## Crystals of space group P-3m1 and their elastic constant C44 and minimum optical phonon frequency

The table below lists elastic constant C44 and minimum optical phonon frequency for 7 crystals of space group P-3m1. All values were calculated with PET-OMAD-S in UPET 0.3.1.

| crystal | C44 (GPa) | min. optical phonon at Γ (cm⁻¹) |
|---|---|---|
| ZrMo3N4 | 263 | 124.96 |
| Ta2VC3 | 216 | 100.61 |
| Lu2MgC2 | 98 | 135.84 |
| ScGaInN3 | 94 | 71.80 |
| Mg2PbSe2S | 42 | 67.79 |
| CuAu5Sn6 | 29 | 29.84 |
| Y3Mg2Sn | 22 | 77.10 |

Crystals with a higher elastic constant C44 mostly have a higher minimum optical phonon frequency as well. It is a tendency, not a strict rule. Mg2PbSe2S is one case that doesn't fit. Its elastic constant C44 of 42 GPa is higher than the 22 GPa of Y3Mg2Sn. Its minimum optical phonon frequency of 67.79 cm⁻¹ is lower than the 77.10 cm⁻¹ of Y3Mg2Sn.